The numbers below are calculated, not measured. They give formation energy and mean nearest-neighbour distance for 7 crystals of space group Cmme, from MACE-MPA-0 runs in MACE. The mean atomic mass follows from the formula alone. The calculations don't give it.

```json
[
  {"crystal": "MgCuO2", "mean atomic mass (u)": 29.96, "formation energy (eV/atom)": -1.7391, "mean nearest-neighbour distance (Å)": 2.0194},
  {"crystal": "InCuO", "mean atomic mass (u)": 64.79, "formation energy (eV/atom)": -0.5407, "mean nearest-neighbour distance (Å)": 2.0349},
  {"crystal": "InAuO", "mean atomic mass (u)": 109.26, "formation energy (eV/atom)": -0.3329, "mean nearest-neighbour distance (Å)": 2.1626},
  {"crystal": "InAgO", "mean atomic mass (u)": 79.56, "formation energy (eV/atom)": -0.3779, "mean nearest-neighbour distance (Å)": 2.1727},
  {"crystal": "Fe4PdRu", "mean atomic mass (u)": 71.81, "formation energy (eV/atom)": 0.1190, "mean nearest-neighbour distance (Å)": 2.5064},
  {"crystal": "Mg3AsP", "mean atomic mass (u)": 35.76, "formation energy (eV/atom)": -0.4805, "mean nearest-neighbour distance (Å)": 2.6131},
  {"crystal": "TaNbGa6", "mean atomic mass (u)": 86.52, "formation energy (eV/atom)": -0.2486, "mean nearest-neighbour distance (Å)": 2.6728}
]
```

There is a rough trend. A higher formation energy mostly comes with a larger mean nearest-neighbour distance. Mg3AsP and InAuO are a counterexample. With -0.3329 eV/atom against -0.4805 eV/atom, InAuO has the higher formation energy. But its mean nearest-neighbour distance is smaller: 2.1626 Å, against 2.6131 Å for Mg3AsP. The largest mean nearest-neighbour distance in the table belongs to TaNbGa6 (2.6728 Å). The smallest belongs to MgCuO2 (2.0194 Å). Look at InCuO 2.0349 Å, InAgO 2.1727 Å, InAuO 2.1626 Å. One element goes down its group, but the mean nearest-neighbour distance doesn't move in one direction.